# Calculated formation energy, lattice parameter b and Fermi velocity of crystals of space group Pmmm

The table lists 7 crystals of space group Pmmm with their formation energy, lattice parameter b and Fermi velocity. All values were calculated with PBEsol in VASP.

| crystal | formation energy (eV/atom) | b (Å) | mean Fermi velocity (×10⁵ m/s) |
|---|---|---|---|
| AlCoRh | -0.0210 | 4.107 | 3.9 |
| TiTaSi2 | -0.4633 | 3.753 | 5.0 |
| ZrTaSi2 | -0.4337 | 3.785 | 5.7 |
| HfTaSi2 | -0.4062 | 3.779 | 5.9 |
| TaCoAgRu | 0.0502 | 3.902 | 2.7 |
| Mn2AlCu | 0.0139 | 3.556 | 3.1 |
| HfVSi2 | -0.3892 | 3.841 | 3.9 |

In general, a higher Fermi velocity goes with a lower formation energy. HfTaSi2 and TiTaSi2 go against this. HfTaSi2 has a higher Fermi velocity (5.9 ×10⁵ m/s against 5.0 ×10⁵ m/s), yet its formation energy is higher (-0.4062 eV/atom against -0.4633 eV/atom).

Of the crystals in the table, 4 contain silicon. They average 5.1 ×10⁵ m/s in Fermi velocity. The remaining crystals average 3.2 ×10⁵ m/s. The Fermi velocity ranges from 2.7 ×10⁵ m/s for TaCoAgRu to 5.9 ×10⁵ m/s for HfTaSi2. Down the group, the Fermi velocity rises without a break: TiTaSi2 5.0 ×10⁵ m/s, ZrTaSi2 5.7 ×10⁵ m/s, HfTaSi2 5.9 ×10⁵ m/s.